Results for crystals of four elements: shear modulus and elastic constant C12

MACE-MPA-0 calculations in MACE gave the shear modulus and elastic constant C12 listed here for 13 crystals of four elements.

```
crystal	shear modulus (GPa)	C12 (GPa)
Hf2Ti3CrN6 (P-6)	88	200.53
ZrNbPb2O6 (P4/m)	50	113.45
Hf3Ta3Al2C4 (P3m1)	118	112.06
BaSrOsO4 (I4mm)	38	111.64
Ti4AlInP2 (P-6m2)	54	82.56
Sr4AuPt3As4 (P6_3/mmc)	34	77.86
MgZn2Cd3O6 (P31m)	28	77.22
Zr3Al3Cu2Pt (P-62m)	55	69.43
MnZnAlCu (P4mm)	52	54.02
Ga4BSb2As3 (R3m)	31	40.98
InB2As2P (P3m1)	29	37.20
Zn3Cd2Te3Se2 (R3m)	17	30.80
CaAlCdSi2 (P3m1)	26	30.76
```

The highest shear modulus was found for Hf3Ta3Al2C4, at 118 GPa. The lowest shear modulus was that of Zn3Cd2Te3Se2, at 17 GPa. A tendency showed between shear modulus and elastic constant C12: the two mostly rose together. Against this tendency, Zr3Al3Cu2Pt had a higher shear modulus than BaSrOsO4 (55 GPa and 38 GPa) but a lower elastic constant C12 (69.43 GPa and 111.64 GPa). A further case was recorded for MnZnAlCu and Sr4AuPt3As4. Of the two, MnZnAlCu had the higher shear modulus, at 52 GPa against 34 GPa. Its elastic constant C12, however, was lower: 54.02 GPa for MnZnAlCu against 77.86 GPa for Sr4AuPt3As4. Of the crystals listed, 3 contain cadmium. Their mean shear modulus was 24 GPa, that of the others 55 GPa.